We computed mean nearest-neighbour distance and surface energy with PET-OMat-S in UPET 0.3.1 for 18 films with (101) faces, and the table gives the results.

```
crystal	crystal structure	film	mean nearest-neighbour distance (Å)	surface energy (J/m²)
V8Pt(101)	I4/mmm	11.4 Å	2.498	2.58
YCo2B2(101)	I4/mmm	13.3 Å	2.132	2.39
CrAl(101)	P4/nmm	10.6 Å	2.472	2.30
MnAl(101)	P4/mmm	6.4 Å	2.598	1.67
Al5FeCu4(101)	P4/mmm	5.7 Å	2.489	1.57
LaFe2P2(101)	I4/mmm	10.7 Å	2.362	1.57
CoNiSi4(101)	P4/mmm	12.3 Å	2.306	1.31
BaIr2B2(101)	I4/mmm	7.4 Å	2.222	1.28
NiRuSi4(101)	P4/mmm	9.5 Å	2.352	1.14
BaMn2P2(101)	I4/mmm	3.6 Å	2.439	1.09
Al2Cu(101)	I4/mcm	5.6 Å	2.490	1.07
SrCo2P2(101)	I4/mmm	10.6 Å	2.356	1.05
SrFe2As2(101)	I4/mmm	7.5 Å	2.506	0.88
BaFe2As2(101)	I4/mmm	3.8 Å	2.561	0.82
KFe2As2(101)	I4/mmm	3.6 Å	2.533	0.78
Sm2TeO2(101)	I4/mmm	3.8 Å	2.358	0.70
Bi2SeO2(101)	I4/mmm	7.5 Å	2.337	0.35
KNi2Se2(101)	I4/mmm	3.7 Å	2.448	0.28
```

The largest mean nearest-neighbour distance in the table belongs to MnAl(101) (2.598 Å), the smallest to YCo2B2(101) (2.132 Å). For these crystals, the mean nearest-neighbour distance does not follow the surface energy in any consistent way.